Crystals that contain nitrogen: volume per atom and density of states near the Fermi level

All 9 crystals that contain nitrogen in the table were run with PBEsol in VASP, and the columns give volume per atom and density of states near the Fermi level.

| crystal | structure | volume per atom (Å³) | DOS within 0.2 eV of the Fermi level (states/eV per atom) |
|---|---|---|---|
| V4CrN5 | I4/m | 8.454 | 0.752 |
| RuWCN | P6_3mc | 10.257 | 0.642 |
| V3CrMoN5 | P3m1 | 8.595 | 0.483 |
| CrW3CN3 | P3m1 | 9.647 | 0.472 |
| ZrHf2NbN4 | Cmmm | 11.219 | 0.368 |
| ScTiN2 | R-3m | 10.116 | 0.315 |
| LiPbN | P4_2/mmc | 16.582 | 0.242 |
| GaIn3SbN3 | Pm | 18.957 | 0.202 |
| TaNb2N3 | Cm | 10.647 | 0.088 |

In general, a higher density of states near the Fermi level goes with a smaller volume per atom in this table. An exception shows up with RuWCN, whose density of states near the Fermi level of 0.642 states/eV per atom is higher than that of CrW3CN3 (0.472 states/eV per atom). Its volume per atom, 10.257 Å³, is nonetheless larger than the 9.647 Å³ of CrW3CN3. The 3 crystals that contain chromium have a mean volume per atom of 8.899 Å³, the others one of 12.963 Å³.

As with any calculation of this kind, it is not clear from these results whether all of these crystals can be made. Some have never been made.